Below are the density of states near the Fermi level, formation energy and mean nearest-neighbour distance of 13 crystals that contain lead. The values come from r2SCAN calculations done in VASP 6.6.1, not from measurement.

```
crystal          structure  DOS within 0.2 eV of the Fermi level (states/eV per atom)  formation energy (eV/atom)  mean nearest-neighbour distance (Å)
BaPbO3    cubic perovskite                                                       0.23                      -1.934                               2.3375
TaPbS2            P6_3/mmc                                                       0.31                      -1.010                               2.5922
CaSnPb2             P4/mmm                                                       0.33                      -0.385                               3.4382
ThPb              I4_1/amd                                                       0.89                      -0.369                               3.3117
Pb4Bi2O             I4/mmm                                                       0.19                      -0.270                               2.7759
AlPbAsSe            P4/mmm                                                       0.21                      -0.245                               2.8575
Na2CdPb              F-43m                                                       0.11                      -0.243                               3.1897
GeSn2Pb3              P3m1                                                       0.18                       0.148                               2.8121
GeSn3Pb4                Cm                                                       0.17                       0.148                               2.8067
Ge5SnPb4               I-4                                                       0.10                       0.189                               2.7037
Ag2Pb         antifluorite                                                       0.39                       0.287                               2.8790
Cu2Pb               I4/mmm                                                       0.39                       0.299                               2.6305
GeSnPbC                R3m                                                       0.41                       0.763                               2.3613
```

We see no clear connection between the formation energy and the mean nearest-neighbour distance among these crystals.